# The mean nearest-neighbour distance and surface energy of films that contain gallium

This table gives calculated values of the mean nearest-neighbour distance and surface energy for 8 films that contain gallium, with every calculation done in SevenNet at the SevenNet-0 level.

| crystal | crystal structure | film | mean nearest-neighbour distance (Å) | surface energy (J/m²) |
|---|---|---|---|---|
| LiGaS2(110) | I-42d | 10.0 Å | 2.293 | 0.5 |
| GaInN2(010) | Pmc2_1 | 17.5 Å | 2.008 | 1.2 |
| Ga5SbAs4(11-20) | R3m | 4.1 Å | 2.472 | 0.4 |
| Al4GaN5(100) | C2/m | 12.6 Å | 1.950 | 3.6 |
| AlGa2Sb2As(100) | I-4m2 | 10.7 Å | 2.686 | 0.0 |
| Ga3SbAs2(11-20) | P3m1 | 4.1 Å | 2.486 | 0.3 |
| GaCuS2(11-20) | P3m1 | 5.6 Å | 2.249 | 0.3 |
| GaInCu2O4(11-20) | P-3m1 | 6.4 Å | 1.883 | 0.6 |

Crystals with a larger mean nearest-neighbour distance tend to have a lower surface energy, although this is a general tendency and not a strict rule. One exception can be seen when comparing Ga5SbAs4(11-20) with GaCuS2(11-20). Although Ga5SbAs4(11-20) has the larger mean nearest-neighbour distance (2.472 Å against 2.249 Å), its surface energy of 0.4 J/m² is higher than that of GaCuS2(11-20), which is 0.3 J/m². Of all the crystals in the table, Al4GaN5(100) has the highest surface energy at 3.6 J/m², while AlGa2Sb2As(100) has the lowest surface energy at 0.0 J/m². Among the 3 crystals that contain antimony, the surface energy averages 0.2 J/m², whereas the other crystals average 1.2 J/m².